This screening covers 8 films that contain phosphorus. For each crystal, the electron affinity, minimum direct gap and ionisation energy were computed at the HSE06@PBE level using GPAW 26.7.0. The geometries used here come from an earlier relaxation with r2SCAN.

| crystal | crystal structure | film | electron affinity (eV) | minimum direct gap (eV) | ionisation energy (eV) |
|---|---|---|---|---|---|
| SrCaZn4P4(010) | C2/m | 4.0 Å | 2.45 | 2.34 | 4.785 |
| AlIn2As2P(010) | Imm2 | 12.5 Å | 3.61 | 1.67 | 5.276 |
| AlGa3As3P(010) | Cm | 6.0 Å | 4.67 | 1.14 | 5.606 |
| Al5SbAs3P(010) | Cm | 6.1 Å | 4.79 | 1.03 | 5.649 |
| Al2Ga2AsP3(010) | Cm | 7.9 Å | 3.91 | 2.33 | 5.888 |
| Al2AsP(11-20) | R3m | 7.9 Å | 3.95 | 2.33 | 5.952 |
| AlInAsP(100) | Pmn2_1 | 4.1 Å | 3.44 | 2.57 | 6.011 |
| AlP(10-10) | wurtzite | 16.7 Å | 3.54 | 2.71 | 6.107 |

Minimum direct gap and electron affinity tend to move in opposite directions. Where the minimum direct gap is larger, the electron affinity is usually smaller. An example against the trend is AlP(10-10). Its minimum direct gap of 2.71 eV exceeds the 2.34 eV of SrCaZn4P4(010). Its electron affinity of 3.54 eV is nonetheless larger than that of SrCaZn4P4(010), which is 2.45 eV. The minimum direct gap of AlP(10-10) is the largest in this set, at 2.71 eV. At the other end, Al5SbAs3P(010) has a minimum direct gap of 1.03 eV. Compare SrCaZn4P4(010) and Al2AsP(11-20). Their minimum direct gaps are 2.34 eV and 2.33 eV, nearly equal. Their electron affinities are 2.45 eV and 3.95 eV, clearly different.